Calculations with LDA in SIESTA 5.4.2 give the formation energy, mean nearest-neighbour distance and density shown here. The set holds 10 crystals that contain titanium. Unlike the other values, the mean atomic mass is not computed. It is read off the formula.

| crystal | structure | formation energy (eV/atom) | mean nearest-neighbour distance (Å) | mean atomic mass (u) | density (g/cm³) |
|---|---|---|---|---|---|
| TiTa2W | Heusler | -0.038 | 2.7647 | 148.4 | 15.149 |
| TiAg4Se2S2 | Fmm2 | -0.414 | 2.4013 | 77.9 | 6.051 |
| HfTiSi2 | Cmmm | -0.574 | 2.6106 | 70.6 | 7.695 |
| Ti2C | R-3m | -0.741 | 2.0862 | 35.9 | 4.742 |
| Ti3Co3SiGe2 | P-6 | -0.756 | 2.3785 | 54.9 | 7.125 |
| Ti3Ta3Al2C4 | P-3m1 | -0.824 | 2.2324 | 65.7 | 8.736 |
| TiSnSe2S2 | P3m1 | -0.871 | 2.5387 | 64.8 | 4.965 |
| TiTa2Nb2MoN6 | P-6 | -1.711 | 2.0456 | 64.6 | 9.960 |
| TiFe2O4 | spinel | -2.194 | 1.8963 | 31.9 | 5.160 |
| TiVO4 | Pmc2_1 | -3.024 | 1.8059 | 27.1 | 2.971 |

At the top of the range is TiTa2W, with the largest mean nearest-neighbour distance: 2.7647 Å. At the bottom is TiVO4, with 1.8059 Å. As a rule, a larger mean nearest-neighbour distance goes with a higher mean atomic mass. Some crystals may not follow it. HfTiSi2 goes against this. Its mean nearest-neighbour distance is larger than that of TiAg4Se2S2, 2.6106 Å against 2.4013 Å. Yet its mean atomic mass is lower: 70.6 u against 77.9 u.